Young's modulus and elastic constant C11 of crystals that contain germanium

The table covers 9 crystals that contain germanium. Its columns give the Young's modulus and elastic constant C11, as calculated with PET-MAD-S 1.6 in UPET 0.3.1.

| crystal | Young's modulus (GPa) | C11 (GPa) |
|---|---|---|
| SiGe5N8 (F-43m) | 448 | 418.3 |
| Ta2Mo2Si7Ge (P4mm) | 360 | 312.5 |
| WSiGe (P4/nmm) | 358 | 346.5 |
| TaWSi2Ge2 (P4mm) | 335 | 289.7 |
| TaWGe (P3m1) | 190 | 244.1 |
| HfAgGe (I4/mmm) | 146 | 198.8 |
| GeO2 (Fd-3m) | 97 | 152.4 |
| PtGe4 (P4/nbm) | 94 | 137.1 |
| Li2MgGe2Sn (R3m) | 72 | 80.6 |

- The elastic constant C11 of SiGe5N8 is 418.3 GPa. This is the highest value in the table. The elastic constant C11 of Li2MgGe2Sn is the lowest, at 80.6 GPa.
- The Young's modulus and the elastic constant C11 tend to rise together. A higher Young's modulus usually goes with a higher elastic constant C11.
- The tendency does not hold for Ta2Mo2Si7Ge and WSiGe. The Young's modulus of Ta2Mo2Si7Ge is higher: 360 GPa against 358 GPa. But its elastic constant C11 is lower: 312.5 GPa against 346.5 GPa.